For 21 crystals of space group P2_1/c, the band gap, density and volume per atom listed here come from calculations with HSE06+D3, carried out in VASP. One column stands apart: the mean atomic mass is read off the formula, not obtained from the calculations.

| crystal | band gap (eV) | density (g/cm³) | volume per atom (Å³) | mean atomic mass (u) |
|---|---|---|---|---|
| MgH6C2 | 4.9 | 1.2 | 8.3 | 6.0 |
| H4C5 | 4.0 | 1.2 | 9.5 | 7.1 |
| H4CSN2 | 5.6 | 1.3 | 11.9 | 9.5 |
| H3C4O | 3.8 | 1.4 | 10.3 | 8.4 |
| H4CN2O | 6.3 | 1.4 | 8.9 | 7.5 |
| H3C4S | 3.5 | 1.4 | 12.0 | 10.4 |
| H2C4SN | 3.9 | 1.6 | 12.1 | 12.0 |
| H2C5S2N2 | 2.5 | 1.7 | 13.5 | 14.0 |
| C5Cl4 | 3.1 | 1.9 | 19.3 | 22.4 |
| C5F4 | 4.1 | 2.0 | 12.4 | 15.1 |
| SiS2 | 4.3 | 2.1 | 23.9 | 30.7 |
| P2S3 | 3.3 | 2.2 | 24.0 | 31.6 |
| TeH4CN2 | 4.1 | 2.4 | 15.0 | 21.5 |
| CdH6C2 | 4.9 | 2.4 | 10.9 | 15.8 |
| C5Br4 | 2.8 | 3.1 | 22.9 | 42.2 |
| SnS2 | 3.1 | 3.4 | 29.4 | 60.9 |
| P2Se3 | 2.8 | 3.7 | 26.7 | 59.8 |
| HgH6C2 | 5.3 | 3.8 | 11.2 | 25.6 |
| GeSe2 | 2.5 | 4.4 | 29.1 | 76.9 |
| AuCl3 | 2.6 | 4.4 | 28.5 | 75.8 |
| SiTe2 | 1.6 | 4.5 | 34.7 | 94.4 |

In most cases, the crystals with the larger band gap turn out to be the ones with the smaller volume per atom. The trend does not always hold. SiS2 has a larger band gap than H3C4S (4.3 eV against 3.5 eV), yet its volume per atom is larger: 23.9 Å³ compared with 12.0 Å³.

Likewise, the band gap of P2S3 is larger than that of H2C5S2N2, 3.3 eV against 2.5 eV, and still its volume per atom is larger, with 24.0 Å³ for P2S3 compared with 13.5 Å³ for H2C5S2N2. The series C5F4 4.1 eV, C5Cl4 3.1 eV, C5Br4 2.8 eV shows how the band gap decreases step by step as one element is swapped for its heavier group neighbours.